# Poisson's ratio, maximum zone-centre phonon frequency without LO shift and elastic constant C13 across crystals of space group R3m

The following table gives Poisson's ratio, maximum zone-centre phonon frequency without LO shift and elastic constant C13 for 7 crystals of space group R3m. The values were obtained from SevenNet-l3i5 calculations performed with SevenNet.

| crystal | Poisson's ratio | max. phonon at Γ, no LO shift (cm⁻¹) | C13 (GPa) |
|---|---|---|---|
| AlInCd3O6 | 0.399 | 662.8 | 104 |
| CaZnO2 | 0.396 | 515.7 | 61 |
| AlInCdO4 | 0.380 | 652.9 | 117 |
| B4SbAs5 | 0.358 | 610.1 | 66 |
| Mg3Zn2Se2S3 | 0.350 | 369.6 | 37 |
| InTlSeS | 0.320 | 211.2 | 30 |
| Al4InP5 | 0.280 | 419.2 | 40 |

The Poisson's ratio ranges from 0.280 for Al4InP5 to 0.399 for AlInCd3O6. Crystals with a higher maximum zone-centre phonon frequency without LO shift tend to have a higher Poisson's ratio as well. The tendency does not hold for AlInCdO4 compared with CaZnO2. Although the maximum zone-centre phonon frequency without LO shift of AlInCdO4 is higher, 652.9 cm⁻¹ as opposed to 515.7 cm⁻¹, its Poisson's ratio of 0.380 is lower than the 0.396 of CaZnO2. A mean Poisson's ratio of 0.392 is found for the 3 entries that contain oxygen, as against 0.327 for the others. These results do not indicate whether each crystal can actually be prepared. Some of the crystals exist only in calculations.